Density of states near the Fermi level and lattice parameter a for crystals of space group P3m1

Calculated values of density of states near the Fermi level and lattice parameter a are reported here for 7 crystals of space group P3m1. They were obtained with VASP at the rev-vdW-DF2 level.

```
crystal	DOS within 0.2 eV of the Fermi level (states/eV per atom)	a (Å)
TaSi4Ge2C3	0.37	3.0373
NbWSeS3	0.46	3.2801
GeSn5C4	0.23	3.6567
ZrVSnSe6	0.38	3.7063
CoNiAsI	0.87	3.7888
GePb5C4	0.22	3.8550
Ti2SbAsTe5	0.80	3.8716
```

The lattice parameter a and the density of states near the Fermi level do not appear to be correlated in any obvious way for these crystals. A mean density of states near the Fermi level of 0.27 states/eV per atom is found for the 3 crystals that contain germanium, and a mean of 0.63 states/eV per atom for all others. GePb5C4 and Ti2SbAsTe5 have almost the same lattice parameter a (3.8550 Å and 3.8716 Å) but clearly different values of density of states near the Fermi level (0.22 states/eV per atom and 0.80 states/eV per atom).